Each row gives bulk modulus, maximum zone-centre phonon frequency without LO shift, elastic constant C33 and Drude plasma energy for one of 15 crystals that contain titanium. The values come from PBEsol calculations in VASP.

```
crystal   structure  bulk modulus (GPa)  max. phonon at Γ, no LO shift (cm⁻¹)  C33 (GPa)  Drude plasma energy (eV)
TiW2CN2       P-6m2                 370                                723.13        874                      2.56
HfTi2C3       P-3m1                 258                                695.43        481                      3.60
TiNbC           R3m                 183                                670.51        273                      4.46
HfTi2CN2     I4/mmm                 276                                653.62        644                      6.25
HfTi2CN2       P3m1                 277                                650.11        500                      5.88
TiWN2         P-6m2                 341                                626.56        762                      1.96
HfTiPC       P4/mmm                 183                                532.93        487                      5.19
NaTiS2         R-3m                  68                                396.84        112                      3.43
TiNiSi4      P4/mmm                 149                                395.32        269                      4.09
Ti3AlRu2     P4/mmm                 178                                354.37        191                      2.81
TiTaRe2        P4mm                 264                                308.07        373                      5.86
TiMoGe         P3m1                 156                                286.56        232                      3.31
TiTa3Ru2     P4/mmm                 230                                282.06        295                      3.73
TiAs      NiAs type                 127                                281.81        210                      3.43
TiCuAg         P3m1                 126                                242.13        214                      4.82
```

No clear link between the Drude plasma energy and the elastic constant C33 is seen here. Of the crystals listed, 4 contain hafnium. Their mean Drude plasma energy is 5.23 eV, against 3.68 eV for the others. HfTi2CN2 (I4/mmm) and TiWN2 mark the two ends of the Drude plasma energy range. The value is 6.25 eV for HfTi2CN2 (I4/mmm) and 1.96 eV for TiWN2.